The following data cover 12 point defects in crystals that contain tellurium. For each, the table gives the distance to the site's neighbours and change in volume per atom, calculated with LDA in SIESTA.

| crystal | crystal structure | defect | mean distance to neighbours (Å) | change in volume (%) |
|---|---|---|---|---|
| Sn4Te3S5 | Cm | 25% Al | 2.5307 | -5.082 |
| CdHgTeS | R3m | Cu-doped, cell of 28 atoms | 2.4550 | -2.470 |
| Bi2TeSe | P3m1 | 5.56% W | 2.6338 | -1.750 |
| Mo2TeSe2S | P3m1 | 25% As | 2.5530 | -1.246 |
| Ge2Sb2Te5 | P-3m1 | 5% Cl | 2.9384 | -0.903 |
| Hg8Te7Se | Pmm2 | 12.5% Al | 2.6927 | -0.552 |
| HgTe | zinc blende | Sn-doped, cell of 32 atoms | 2.6971 | -0.520 |
| CdTe | R3m | 6.25% Cl, +1% biaxial strain in the (111) plane | 2.7750 | -0.467 |
| GeSb2Te4 | R3m | Bi-doped, cell of 28 atoms | 3.0085 | -0.223 |
| Sb4Te5S | P1 | Br-doped, cell of 30 atoms | 3.0261 | -0.104 |
| Mg4TeSe3 | P-43m | Cl-doped, cell of 32 atoms | 2.6288 | 0.082 |
| GaGe2SbTe5 | P3m1 | 5% Br | 3.0173 | 0.431 |

The change in volume per atom ranges from -5.082 % for Sn4Te3S5 with 25% Al to 0.431 % for GaGe2SbTe5 with 5% Br. As a rule, crystals with a larger change in volume per atom also have a larger distance to the site's neighbours, though the tendency is not strict. One exception is Cl-doped Mg4TeSe3. Its change in volume per atom is larger than that of Ge2Sb2Te5 with 5% Cl (0.082 % against -0.903 %), yet its distance to the site's neighbours is smaller (2.6288 Å against 2.9384 Å). A mean change in volume per atom of -2.225 % is found for the 4 crystals that contain sulfur, against -0.488 % for all other crystals in the table.